Each row of the table is one of 7 point defects in crystals that contain oxygen, with its distance to the site's neighbours, change in volume per atom and maximum atomic spin moment as obtained from PBEsol calculations in the unnamed code.

```
crystal	crystal structure	defect	mean distance to neighbours (Å)	change in volume (%)	max. spin moment of an atom (μB)
CaMo2PbO8	I-4	6.25% Cl	2.40	4.659	0.357
Sr3Fe2Cl2O5	I4/mmm	12.5% Te	3.07	2.433	2.878
LiNbO3	R3c	Ru-doped, cell of 40 atoms	1.95	-0.982	1.515
Sr2AlMoO6	Fm-3m	Nb-doped, cell of 40 atoms	1.98	0.628	0.518
Ta2NiO6	P4_2/mnm	Al-doped, cell of 36 atoms	1.96	-0.858	1.392
WMoO6	P4cc	N-doped, cell of 32 atoms	1.80	0.521	0.424
Hf2TiO6	C222	12.5% Ag	1.92	-7.192	0.173
```

In this table, a larger distance to the site's neighbours mostly goes along with a larger change in volume per atom. This does not hold for Ru-doped LiNbO3 and N-doped WMoO6. Although Ru-doped LiNbO3 has the larger distance to the site's neighbours of the two (1.95 Å against 1.80 Å), its change in volume per atom is smaller, at -0.982 % against 0.521 %. Of the crystals in the table, Sr3Fe2Cl2O5 with 12.5% Te has the largest distance to the site's neighbours, at 3.07 Å, and N-doped WMoO6 has the smallest, at 1.80 Å.